The following table summarises the minimum optical phonon frequency and bulk modulus of 18 crystals of space group Amm2, each calculated with MACE-MPA-0 as implemented in MACE.

| crystal | min. optical phonon at Γ (cm⁻¹) | bulk modulus (GPa) |
|---|---|---|
| Ta2Nb3C2N3 | 61 | 332.4 |
| Ta2Ag2P3Cl3 | 46 | 59.0 |
| Zn7CdO8 | 57 | 119.8 |
| Ca4Mg7Zn | 58 | 31.2 |
| Co3PtSi4 | 93 | 165.0 |
| TaCrH | 171 | 200.9 |
| Hf3Ti3Al2Pt | 70 | 131.7 |
| KScHf2O6 | 82 | 133.2 |
| Ga3Au | 33 | 49.0 |
| ZnCdGe4O10 | 75 | 136.3 |
| TaWSi2Ge2 | 113 | 190.8 |
| HfTiFe2H2 | 98 | 155.8 |
| Zr2ZnNi2Ge | 64 | 129.4 |
| Ta2Au2P3Cl3 | 26 | 57.8 |
| Ni3PdSi4 | 113 | 166.3 |
| CrFe2B3 | 156 | 232.6 |
| Ni2PdPt3Si3 | 26 | 159.0 |
| ZrTa2NbSi8 | 92 | 172.4 |

In most cases, a higher minimum optical phonon frequency goes together with a higher bulk modulus. The trend does not hold for HfTiFe2H2 and Ta2Nb3C2N3. Although HfTiFe2H2 has the higher minimum optical phonon frequency of the two (98 cm⁻¹ against 61 cm⁻¹), its bulk modulus is lower than that of Ta2Nb3C2N3 (155.8 GPa against 332.4 GPa).